## Comparing selenium vacancies by gap between filled and empty levels, outward shift of the neighbours, maximum shift of a host atom and defect formation energy

For each of 12 selenium vacancies, the table gives the gap between filled and empty levels, outward shift of the neighbours, maximum shift of a host atom and defect formation energy, computed with r2SCAN+D3(BJ) using the unnamed code.

| crystal | crystal structure | defect | gap between filled and empty levels (eV) | mean outward shift of neighbours (Å) | max. shift of a host atom (Å) | defect formation energy (eV) |
|---|---|---|---|---|---|---|
| Se | P3_221 | Se vacancy, cell of 26 atoms | 0.333 | −0.33 | 0.41 | 1.431 |
| InSe | R3m | Se vacancy (site 1 of 2), cell of 27 atoms | 0.866 | −0.32 | 0.36 | 2.626 |
| Zn4SeS3 | Amm2 | Se vacancy, cell of 47 atoms | 2.554 | −0.30 | 0.69 | 3.658 |
| Ga3InSe2S2 | P3m1 | Se vacancy (site 2 of 2), cell of 31 atoms | 0.602 | −0.18 | 0.19 | 3.296 |
| Li2In2SeS3 | C2 | Se vacancy, cell of 47 atoms | 2.594 | −0.14 | 0.56 | 2.361 |
| W2Se3S | P3m1 | Se vacancy (site 1 of 3), cell of 23 atoms | 0.682 | −0.08 | 0.09 | 3.168 |
| WSeS | Pm | Se vacancy (site 3 of 4), cell of 23 atoms | 0.687 | −0.07 | 0.09 | 3.147 |
| WMo3Se8 | P-6m2 | Se vacancy (site 4 of 4), cell of 47 atoms | 0.307 | −0.05 | 0.05 | 3.267 |
| Mo4Se5S3 | Cm | Se vacancy (site 2 of 5), cell of 23 atoms | 0.335 | −0.05 | 0.09 | 2.986 |
| Hf3Se5S | Cm | Se vacancy (site 1 of 5), cell of 26 atoms | 0.000 | 0.30 | 0.30 | 4.012 |
| Zr2Hf3Se7S3 | P3m1 | Se vacancy (site 2 of 7), cell of 44 atoms | 0.000 | 0.30 | 0.33 | 3.562 |
| Hf5Se9S | P3m1 | Se vacancy (site 3 of 9), cell of 44 atoms | 0.000 | 0.32 | 0.35 | 4.143 |

For outward shift of the neighbours, the Se vacancy in Hf5Se9S sits at the upper end of the table with 0.32 Å and the Se vacancy in Se at the lower end with −0.33 Å. The outward shift of the neighbours and the gap between filled and empty levels pull in opposite directions for most of these crystals, a larger outward shift of the neighbours generally coming with a smaller gap between filled and empty levels. The comparison of the Se vacancy in Li2In2SeS3 with the Se vacancy in Se goes against the trend. With −0.14 Å to −0.33 Å, the Se vacancy in Li2In2SeS3 has the larger outward shift of the neighbours, but with 2.594 eV to 0.333 eV, its gap between filled and empty levels is the larger of the two. Those 3 crystals that contain hafnium come out at 0.31 Å for the mean outward shift of the neighbours, and the remaining crystals at −0.17 Å. These energies are for neutral defects, with atoms exchanged against the pure elements.